### Log entry, crystals of three elements: volume per atom, Debye temperature and shear modulus

What follows are 11 crystals of three elements with their volume per atom, Debye temperature and shear modulus. Every value comes from our own PET-MAD-S 1.6 calculations in UPET.

| crystal | structure | volume per atom (Å³) | elastic Debye temperature (K) | shear modulus (GPa) |
|---|---|---|---|---|
| Sc2InN3 | P4/mmm | 11.75 | 696.5 | 134.42 |
| LaB2C2 | P4/mbm | 11.62 | 616.5 | 94.86 |
| Ga3In2N5 | C2 | 12.91 | 503.6 | 82.87 |
| YFe2Si2 | I4/mmm | 14.74 | 482.7 | 73.91 |
| ZrWN | Cm | 13.73 | 423.5 | 108.20 |
| GaCu6Sn | Pmm2 | 13.08 | 323.5 | 47.20 |
| HfTiGe2 | Pmma | 17.18 | 262.5 | 36.71 |
| Hf3PtS8 | R-3m | 22.30 | 247.7 | 27.23 |
| GaIn6Sb7 | R3m | 34.13 | 201.6 | 21.71 |
| Hg5SeS4 | I-4m2 | 26.84 | 144.4 | 12.35 |
| Ag3SBr | R3 | 22.77 | 140.2 | 8.85 |

Where the Debye temperature is higher, the volume per atom is usually smaller. Take YFe2Si2 (Debye temperature 482.7 K, volume per atom 14.74 Å³) and GaCu6Sn (Debye temperature 323.5 K, volume per atom 13.08 Å³). The first has the higher Debye temperature, but its volume per atom is larger, which goes against the trend. Split the table in two: the 3 crystals that contain sulfur average 23.97 Å³ in volume per atom, and the rest average 16.14 Å³. The largest volume per atom belongs to GaIn6Sb7, with 34.13 Å³, and the smallest volume per atom to LaB2C2, with 11.62 Å³.